The mean nearest-neighbour distances of crystals of space group P3_221

None of the numbers in this table were measured. They are the mean nearest-neighbour distances of 7 crystals of space group P3_221, computed with PBE+D3 in SIESTA 5.4.2. Unlike the other columns, the mean atomic mass requires no calculation of the crystal. The formula alone fixes it.

| crystal | mean atomic mass (u) | mean nearest-neighbour distance (Å) |
|---|---|---|
| SiO2 | 20 | 1.6339 |
| HgO | 108 | 2.1401 |
| Se | 79 | 2.5085 |
| S | 32 | 2.1124 |
| Te | 128 | 2.9744 |
| HgTe | 164 | 2.7977 |
| GeO2 | 35 | 1.7882 |

- As a rule of thumb, the mean atomic mass follows the mean nearest-neighbour distance here. A crystal whose mean nearest-neighbour distance is larger mostly has a mean atomic mass that is higher.
- One exception is Se. Its mean nearest-neighbour distance of 2.5085 Å is larger than the 2.1401 Å of HgO, but its mean atomic mass, at 79 u, is lower than that of HgO, at 108 u.
- No crystal here exceeds Te in mean nearest-neighbour distance, which reaches 2.9744 Å, and none falls below SiO2, at 1.6339 Å.